## Maximum atomic spin moment, substitution energy and maximum gap near the Fermi level of cadmium-doped crystals: calculated values

The following table covers 11 cadmium-doped crystals. The maximum atomic spin moment, substitution energy and maximum gap near the Fermi level given there were calculated in Quantum ESPRESSO 7.5 with PBE.

\begin{tabular}{lrrrrr}
\hline
crystal & crystal structure & defect & max. spin moment of an atom (μB) & substitution energy (eV) & max. gap near the Fermi level (eV) \\
\hline
Al3InN4 & P-43m & Cd-doped, cell of 32 atoms & 0.12 & 2.4 & 2.1 \\
GaFe3O6 & R3 & Cd-doped, cell of 40 atoms & 3.53 & 2.6 & 0.3 \\
NaLi7O4 & P-43m & Cd-doped, cell of 48 atoms & 0.09 & 3.1 & 2.9 \\
LuAl2GaO6 & R3 & Cd-doped, cell of 40 atoms & 0.09 & 3.7 & 3.4 \\
Sc2GaInO6 & R3 & Cd-doped, cell of 40 atoms & 0.11 & 3.7 & 2.7 \\
Al3GaO6 & R-3 & Cd-doped, cell of 40 atoms & 0.11 & 4.4 & 3.8 \\
LiF & I4/mmm & Cd-doped, +0.5\% biaxial strain in the (001) plane, cell of 32 atoms & 0.17 & 5.7 & 4.4 \\
LaSc2AlO6 & R3 & Cd-doped, cell of 40 atoms & 0.14 & 5.7 & 3.9 \\
AlGa3O6 & R3 & Cd-doped, cell of 40 atoms & 0.10 & 7.2 & 2.3 \\
ScAlO3 & R3c & Cd-doped, cell of 40 atoms & 0.09 & 7.2 & 4.3 \\
AlF3 & Cmcm & Cd-doped, cell of 24 atoms & 0.14 & 9.0 & 6.3 \\
\hline
\end{tabular}

- There is a general tendency for the maximum gap near the Fermi level to be larger where the substitution energy is higher.
- This does not hold for Cd-doped AlGa3O6 and Cd-doped Al3GaO6. The substitution energy of Cd-doped AlGa3O6 is higher, at 7.2 eV against 4.4 eV, but its maximum gap near the Fermi level is smaller, at 2.3 eV against 3.8 eV.
- The largest maximum gap near the Fermi level belongs to Cd-doped AlF3 (6.3 eV), and the smallest maximum gap near the Fermi level to Cd-doped GaFe3O6 (0.3 eV).

The defect energies are for neutral defects, with atoms exchanged with the pure elements.